**Calculated volume per atom, density and net spin moment per atom of crystals that contain chlorine**

Below are the volume per atom, density and net spin moment per atom of 6 crystals that contain chlorine. None of these numbers comes from experiment. They were all calculated in VASP at the r2SCAN level.

```
crystal    structure  volume per atom (Å³)  density (g/cm³)  net moment per atom (μB)
K6MnCl8        Fm-3m                  31.7              2.0                       0.3
K3NaCrCl6       R-3m                  28.8              2.1                       0.4
Li6VCl8        Fm-3m                  17.7              2.3                       0.2
RbFeCl3     P6_3/mmc                  25.7              3.2                       0.8
VCl2        fluorite                  20.1              3.4                       1.0
Ca2FeClO3     P4/nmm                  14.4              3.6                       0.7
```

Which crystal has the largest volume per atom? It is K6MnCl8, at 31.7 Å³. The smallest belongs to Ca2FeClO3, at 14.4 Å³. A rough rule holds in this set. A larger volume per atom tends to come with a lower density. Treat it as a tendency only. The trend does not hold for every pair. Compare RbFeCl3 with Li6VCl8. The volume per atom of RbFeCl3 is 25.7 Å³, that of Li6VCl8 is 17.7 Å³. But the density of RbFeCl3 is higher, at 3.2 g/cm³ against 2.3 g/cm³. RbFeCl3 is denser than Li6VCl8, even though its volume per atom is larger. The reason is that its atoms are heavier on average: 49.5 u against 25.1 u. Density is mean atomic mass over volume per atom, so the heavier atoms win.